**Crystals that contain magnesium, volume per atom and density**

I calculated the volume per atom and density of 9 crystals that contain magnesium with PET-OMAD-S, using UPET, and collected the results in the table below. The mean atomic mass follows from the chemical formula alone, so it is not a computed result.

| crystal | mean atomic mass (u) | volume per atom (Å³) | density (g/cm³) |
|---|---|---|---|
| MgTe2 (P6_3/mmc) | 93.2 | 32.06 | 4.8 |
| Mg4Cd4Te3SeS4 (Imm2) | 71.1 | 27.52 | 4.3 |
| Mg2ZnCd3Se5S (P3m1) | 73.2 | 25.93 | 4.7 |
| MgInGe (half-Heusler) | 70.6 | 24.01 | 4.9 |
| Mg4Tl3Ag (Im-3m) | 102.3 | 21.97 | 7.7 |
| Mg2ScCuS4 (Pmm2) | 35.7 | 21.48 | 2.8 |
| MgZn (Pmma) | 44.8 | 17.20 | 4.3 |
| MgCo6Ge6 (P6/mmm) | 62.6 | 12.65 | 8.2 |
| NaMgVO4 (Cmcm) | 23.2 | 11.89 | 3.2 |

On the whole, a higher mean atomic mass goes with a larger volume per atom in this table. Against this tendency, the volume per atom of Mg4Tl3Ag (21.97 Å³) is smaller than that of Mg4Cd4Te3SeS4 (27.52 Å³), although Mg4Tl3Ag has a higher mean atomic mass (102.3 u against 71.1 u). I find the largest volume per atom for MgTe2 (32.06 Å³) and the smallest volume per atom for NaMgVO4 (11.89 Å³).